Work function and density of states near the Fermi level of films with (111) faces

Here we have 9 films with (111) faces, and for each of them the work function and density of states near the Fermi level as calculated with r2SCAN+rVV10. The calculations were run in VASP 6.6.1. The structures used here were not relaxed with the same method. They had been relaxed earlier with PBE.

```
crystal       crystal structure                    film  work function (eV)  DOS within 0.2 eV of the Fermi level (states/eV per atom)
CoPd3(111)           Cu3Au type                   4.5 Å               5.067                                                       1.14
ScPt3(111)                    –  9 Å, Sc at the surface               4.972                                                       0.91
LaScPt6(111)                  –  9 Å, La at the surface               3.135                                                       0.85
AuBiSb(111)                   –  8 Å, Sb at the surface               4.627                                                       0.50
AgAuBi(111)                   –  8 Å, Ag at the surface               4.623                                                       0.44
AuBi2(111)                    –  8 Å, Bi at the surface               4.131                                                       0.42
Al3Ni(111)           Cu3Au type                  11.1 Å               4.171                                                       0.35
Ir2P(111)          antifluorite                   9.7 Å               5.088                                                       0.31
Ag(111)                     fcc                  12.0 Å               4.477                                                       0.28
```

The highest density of states near the Fermi level in the table belongs to CoPd3(111), at 1.14 states/eV per atom, and the lowest to Ag(111), at 0.28 states/eV per atom. Knowing the density of states near the Fermi level of a crystal in this table tells us little about its work function.